### Point defects in crystals that contain phosphorus and their calculated change in volume per atom and substitution energy

The following table holds calculated values. It gives the change in volume per atom and substitution energy for 16 point defects in crystals that contain phosphorus. The calculations used PBE in the unnamed code.

| crystal | crystal structure | defect | change in volume (%) | substitution energy (eV) |
|---|---|---|---|---|
| NbCrP | Pnma | Ni-doped, cell of 24 atoms | −0.709 | −0.436 |
| Al3AsP2 | P3m1 | Sb-doped, cell of 24 atoms | 2.191 | 1.104 |
| In4As2PN | Cm | Ge-doped, cell of 32 atoms | 3.494 | −0.504 |
| GaAlP2 | R3m | S-doped, cell of 28 atoms | 0.338 | 0.273 |
| Al4SbAs2P | P-42m | Te-doped, cell of 32 atoms | 2.155 | 1.054 |
| GaInP2 | Pmn2_1 | Si-doped, −2.25% biaxial strain in the (001) plane, cell of 32 atoms | −0.013 | 1.417 |
| AlGaIn2P4 | P3m1 | Ge-doped, cell of 32 atoms | 0.583 | 1.643 |
| CoWP | Pnma | Zn-doped, cell of 24 atoms | 1.592 | 2.701 |
| NaSnP | Cmc2_1 | S-doped, +1% biaxial strain in the (10-10) plane, cell of 24 atoms | 0.077 | −0.432 |
| Ti2AlPt2P | R3m | Co-doped, cell of 24 atoms | −2.215 | 0.663 |
| In5As3P2 | Imm2 | Pb-doped, cell of 30 atoms | 1.539 | 1.149 |
| GaP | zinc blende | Te-doped, cell of 54 atoms | 2.279 | 1.454 |
| Nb2AsP | Imm2 | Te-doped, cell of 36 atoms | 1.811 | 2.098 |
| ScPO4 | I-4 | Zn-doped, cell of 24 atoms | −7.686 | 7.521 |
| Nb4AsP3 | Cc | S-doped, cell of 32 atoms | −0.164 | −0.132 |
| Nb6AsP5 | C2 | Ti-doped, cell of 60 atoms | −0.149 | −0.194 |

The change in volume per atom ranges from −7.686 % for Zn-doped ScPO4 to 3.494 % for Ge-doped In4As2PN. Knowing the substitution energy of a crystal here says little about its change in volume per atom. The defects are neutral. Their energies are for atoms exchanged with the pure elements.